**Data set of crystals with the rock-salt structure with maximum zone-centre phonon frequency without LO shift and density**

In this table, 16 crystals with the rock-salt structure appear with their maximum zone-centre phonon frequency without LO shift and density. None of the numbers were measured. All were calculated with MS2 in VASP 6.6.1.

```
crystal	max. phonon at Γ, no LO shift (cm⁻¹)	density (g/cm³)
PbTe	39.02	8.27
SnSe	69.01	6.16
BaTe	93.20	5.06
InAs	113.50	6.99
SrSe	136.82	4.49
LaTe	153.06	6.67
LaP	155.95	5.13
GaAs	161.49	6.55
AlAs	168.36	4.71
CaSe	173.77	3.76
LaSe	183.84	6.49
LaS	262.94	5.66
TaP	264.43	11.08
InN	269.48	8.56
ScN	338.63	4.30
VC	548.40	5.88
```

At the top end of the density range stands TaP with 11.08 g/cm³. The bottom end is CaSe with 3.76 g/cm³. Between maximum zone-centre phonon frequency without LO shift and density there is no evident trend across the listed crystals.